All entries in the table below, the change in volume per atom and substitution energy of 13 nitrogen-doped crystals, are results of calculations with MACE-MPA-0 performed in MACE.

```
crystal,crystal structure,defect,change in volume (%),substitution energy (eV)
Sn2TeS3,Ima2,"N-doped, cell of 24 atoms",-4.148,2.3
Sc3InB,Pm-3m,"N-doped, cell of 35 atoms",-1.315,-3.6
GeSnTeS,R3m,"N-doped, cell of 28 atoms",-0.998,2.4
HfSi4C5,I-4,"N-doped, cell of 40 atoms",-0.591,-1.9
HfTa2C3,Immm,"N-doped, cell of 30 atoms",-0.262,-1.1
Cu2O,Cmme,"N-doped, +2.4% biaxial strain in the (110) plane, cell of 24 atoms",-0.123,2.8
RuO2,P4_2/mnm,"N-doped, cell of 24 atoms",0.008,2.7
InGaZnO4,R3m,"N-doped, cell of 28 atoms",0.242,4.1
KNb4O5F,P4/mmm,"N-doped, cell of 33 atoms",0.402,2.7
Sr3Hf2TaO9,P4/mmm,"N-doped, cell of 30 atoms",0.530,2.7
SiGe3O8,Cmmm,"N-doped, cell of 24 atoms",0.897,4.5
Zr2HfGeO8,I-4,"N-doped, cell of 24 atoms",0.991,5.2
Lu2TaNbO8,P2,"N-doped, cell of 24 atoms",2.921,4.5
```

The substitution energy and the change in volume per atom broadly go together: where the substitution energy is higher, the change in volume per atom is usually larger as well. One exception is N-doped Sn2TeS3: its substitution energy of 2.3 eV is higher than that of N-doped HfSi4C5 (−1.9 eV), but its change in volume per atom, −4.148 %, is smaller than the −0.591 % of N-doped HfSi4C5. Averaged over the 8 crystals that contain oxygen, the substitution energy is 3.6 eV, compared with −0.4 eV for the remaining ones. The defects are neutral, and their energies refer to atoms exchanged with the pure elements.